What follows is a table of 10 point defects in crystals that contain tin with their density of states near the Fermi level, maximum shift of a host atom and defect formation energy, each value calculated with PBE in the unnamed code.

\begin{tabular}{lrrrrr}
\hline
crystal & crystal structure & defect & DOS within 0.4 eV of the Fermi level (states/eV per atom) & max. shift of a host atom (Å) & defect formation energy (eV) \\
\hline
CaLaSn & P6\_3/mmc & Sn-on-Ca antisite, cell of 36 atoms & 0.7 & 0.332 & 0.2 \\
AuPdSn8 & C222 & H interstitial, cell of 31 atoms & 0.4 & 0.383 & 0.7 \\
Mg2Sn2As3 & R3m & Mg vacancy (3-fold site), cell of 27 atoms & 0.4 & 0.259 & 1.1 \\
Cu5AuSn2 & Amm2 & Sn-on-Cu antisite (site 3 of 3), cell of 32 atoms & 0.3 & 0.510 & 1.1 \\
GeSn & P2\_1/m & Sn interstitial, cell of 25 atoms & 0.3 & 1.831 & 2.1 \\
CdSnTeSe & R3m & Sn-on-Te antisite, cell of 28 atoms & 0.2 & 0.350 & 1.3 \\
Si4GeSn3 & P2 & Ge vacancy, cell of 31 atoms & 0.2 & 0.668 & 1.6 \\
Sn6As3I2Cl & C2/m & I vacancy, cell of 35 atoms & 0.2 & 0.417 & 1.7 \\
Si3GeSn2C4 & P3m1 & Ge-on-C antisite (next to 1 Si), cell of 40 atoms & 0.1 & 0.475 & 2.9 \\
SiGe4Sn3 & P3m1 & Sn-on-Si antisite, cell of 32 atoms & 0.1 & 0.168 & 0.1 \\
\hline
\end{tabular}

The defect formation energy follows the maximum shift of a host atom fairly well, in the sense that crystals whose maximum shift of a host atom is larger mostly have a higher defect formation energy too. The Sn-on-Cu antisite in Cu5AuSn2 and the I vacancy in Sn6As3I2Cl go against the trend. With a maximum shift of a host atom of 0.510 Å, the Sn-on-Cu antisite in Cu5AuSn2 lies above the I vacancy in Sn6As3I2Cl at 0.417 Å, while its defect formation energy is lower, at 1.1 eV against 1.7 eV. The Sn interstitial in GeSn comes out with the largest maximum shift of a host atom in the table (1.831 Å), and the Sn-on-Si antisite in SiGe4Sn3 with the smallest maximum shift of a host atom (0.168 Å).